## Crystals that contain aluminium compared by band gap, formation energy, density and volume per atom

This entry collects calculated values of the band gap, formation energy, density and volume per atom for 10 crystals that contain aluminium. All calculations were carried out in the unnamed plane-wave code at the LDA+SOC level.

| crystal | band gap (eV) | formation energy (eV/atom) | density (g/cm³) | volume per atom (Å³) |
|---|---|---|---|---|
| Al2AsP (P3m1) | 1.502 | −0.528 | 3.140 | 21.137 |
| Al2SeS (P-6m2) | 1.034 | −0.811 | 3.058 | 22.399 |
| Al2TeSe (P-6m2) | 0.599 | −0.469 | 4.033 | 26.817 |
| Al4SbAs3 (P-43m) | 0.503 | −0.365 | 3.971 | 23.756 |
| Al4TeSe2S (P3m1) | 0.167 | −0.619 | 3.602 | 24.522 |
| AlPd3 (I4/mcm) | 0.000 | −0.667 | 10.333 | 13.910 |
| ThAl2 (P6/mmm) | 0.000 | −0.425 | 7.103 | 22.288 |
| AlPt3 (I4/mcm) | 0.000 | −0.688 | 17.829 | 14.256 |
| AlCu3 (Cu3Au type) | 0.000 | −0.199 | 7.814 | 11.562 |
| Zn3Al (Cu3Au type) | 0.000 | 0.030 | 6.536 | 14.171 |

Crystals with a higher density tend, on the whole, to have a smaller band gap. Al2TeSe and Al4TeSe2S illustrate that the relation is not strict: Al2TeSe has the higher density of the two (4.033 g/cm³ against 3.602 g/cm³), yet the larger band gap (0.599 eV against 0.167 eV).